Crystals of space group R3m: density of states near the Fermi level, lattice parameter c and c-axis Drude plasma energy

We calculated the density of states near the Fermi level, lattice parameter c and c-axis Drude plasma energy of 6 crystals of space group R3m with PBE, using GPAW. The table shows the results.

| crystal | DOS within 0.2 eV of the Fermi level (states/eV per atom) | c (Å) | c-axis Drude plasma energy (eV) |
|---|---|---|---|
| TaMoN | 0.622 | 15.16 | 4.7 |
| TiMoN | 0.565 | 14.29 | 4.1 |
| TiMoC | 0.737 | 14.29 | 3.5 |
| TiCrC | 0.851 | 13.30 | 3.3 |
| TiWC | 0.704 | 14.50 | 3.2 |
| ZrTiC | 0.569 | 15.23 | 2.8 |

In this table, the lattice parameter c and the c-axis Drude plasma energy show no clear relation.